The table below gives the band gap, density and lattice parameter c of 7 crystals of space group C2/m. All values were obtained from PBEsol+U calculations carried out in VASP 6.6.1.

\begin{tabular}{lrrr}
\hline
crystal & band gap (eV) & density (g/cm³) & c (Å) \\
\hline
TiIr3O8 & 0.000 & 9.731 & 4.543 \\
NaCuO2 & 0.970 & 4.382 & 6.095 \\
AlInCu2O4 & 1.328 & 5.898 & 5.416 \\
AlGaCu2O4 & 1.927 & 5.762 & 5.058 \\
ScAlCu2O4 & 2.545 & 4.869 & 5.286 \\
MgV2O6 & 2.732 & 3.115 & 6.970 \\
Mg5ZnO6 & 3.970 & 4.214 & 5.942 \\
\hline
\end{tabular}

Values of the band gap range from 0.000 eV for TiIr3O8 to 3.970 eV for Mg5ZnO6. Broadly speaking, the band gap and the density move in opposite directions: where the former is larger, the latter is usually lower. AlGaCu2O4 and NaCuO2 depart from this pattern: with 1.927 eV against 0.970 eV, AlGaCu2O4 has the larger band gap, yet its density of 5.762 g/cm³ is higher than the 4.382 g/cm³ found for NaCuO2.